# Computed band gap and transverse speed of sound of selected crystals that contain magnesium

For 17 crystals that contain magnesium, the band gap and transverse speed of sound were computed with PBE+D3(BJ), using SIESTA. The results are given in the table.

| crystal | structure | band gap (eV) | transverse speed of sound (km/s) |
|---|---|---|---|
| MgGeO2 | P2_1/m | 2.023 | 2.6 |
| MgCdO2 | P4/mmm | 0.382 | 3.5 |
| MgZn3Te2S2 | P3m1 | 0.620 | 2.1 |
| MgO | rock salt | 4.552 | 6.2 |
| MgSe | wurtzite | 2.745 | 2.1 |
| MgZn3Cd2O6 | C2 | 0.671 | 2.2 |
| Mg6SiGeSn | Imm2 | 0.193 | 3.8 |
| MgZn6O7 | Imm2 | 1.103 | 2.7 |
| Mg3CdO4 | Pm-3m | 1.127 | 4.5 |
| Mg3Ag2Se4 | P-43m | 0.955 | 1.0 |
| K2MgH2F2 | I4/mmm | 4.753 | 3.2 |
| MgSiN2 | P3m1 | 1.455 | 5.3 |
| Mg6SiGe2 | Immm | 0.385 | 4.2 |
| MgSiN2 | R3m | 1.477 | 4.9 |
| MgZn3Se4 | Pmm2 | 1.663 | 2.2 |
| MgSnN2 | R3m | 0.000 | 3.3 |
| Mg2PCl | R3m | 0.346 | 2.4 |

Knowing the band gap of a crystal in this table tells you little about its transverse speed of sound. The 3 crystals that contain selenium have a mean transverse speed of sound of 1.8 km/s, compared with 3.6 km/s for the others. Looking at the transverse speed of sound column, the largest value is 6.2 km/s for MgO and the smallest is 1.0 km/s for Mg3Ag2Se4. Keep in mind that PBE+D3(BJ) usually gives band gaps smaller than the measured values.